Calculated minimum direct gaps for crystals of space group Pm that contain oxygen

We ran LDA calculations in Quantum ESPRESSO 7.5 for 11 crystals of space group Pm that contain oxygen. The table shows the resulting minimum direct gaps. The structures used here come from an earlier relaxation with PBEsol, which is another method. No calculation is needed for the mean atomic mass. The formula gives it.

```
crystal,mean atomic mass (u),minimum direct gap (eV)
MgSc2Al2CdO8,29.2,3.1
Mg3Zn5O8,33.0,1.6
MgSc2Ga2CdO8,35.3,2.5
HfSi2SnO8,40.1,2.3
ZrHfTi2O8,41.1,2.8
MgSc2In2CdO8,41.7,1.8
K2TaNbO6,44.8,2.1
Mg3Cd5O8,47.7,0.5
Zr3HfO8,48.3,4.3
TaNbO5,50.6,2.4
Rb2TaNbO6,54.1,2.5
```

In this table, minimum direct gap and mean atomic mass show no clear relation. Mg3Cd5O8 has the smallest minimum direct gap of all entries. Zr3HfO8 has the largest minimum direct gap. Group the crystals by whether they contain hafnium. The 3 that do have a mean minimum direct gap of 3.1 eV. Those that do not have a mean of 2.1 eV. In the series MgSc2Al2CdO8 3.1 eV, MgSc2Ga2CdO8 2.5 eV, MgSc2In2CdO8 1.8 eV, one element is replaced by the next one down its group. Each time, the minimum direct gap decreases.